### Table of calculated net spin moment per atom and formation energy: crystals of four elements

This table gives calculated values, not measured ones: the net spin moment per atom and formation energy of 11 crystals of four elements, obtained with PBE in VASP. We take the mean atomic mass from the formula, not from the calculations.

\begin{tabular}{lrrr}
\hline
crystal & net moment per atom (μB) & mean atomic mass (u) & formation energy (eV/atom) \\
\hline
Ca2ZrFeO6 (Fm-3m) & 0.20 & 32 & -2.556 \\
Y2Al6CoSi4 (R-3m) & 0.00 & 39 & -0.397 \\
HfV2WO8 (P2) & 0.33 & 49 & -2.504 \\
CaAlGa2Ni2 (Cmcm) & 0.00 & 54 & -0.512 \\
K2MgMn4Sn3 (I4/mmm) & 0.00 & 68 & 0.089 \\
Fe2Cu3Pd5B2 (F-43m) & 0.43 & 71 & -0.097 \\
MnCoNiSn (F-43m) & 1.26 & 73 & -0.115 \\
La2MnCoSi2 (P-4m2) & 0.14 & 75 & -0.593 \\
CaLu2In7Ni2 (R-3m) & 0.00 & 109 & -0.219 \\
Zr3Hf6NiMo4 (P6\_3/mmc) & 0.00 & 128 & -0.173 \\
Mn2Fe2Ni3Pt9 (I4/mmm) & 1.21 & 135 & -0.274 \\
\hline
\end{tabular}

Averaged over the 4 crystals that contain manganese, the net spin moment per atom is 0.65 μB, compared with 0.14 μB for the rest. We find no clear link between the net spin moment per atom and the mean atomic mass in this set.

These results do not establish that every crystal listed can be synthesised. Some are known only as calculated structures.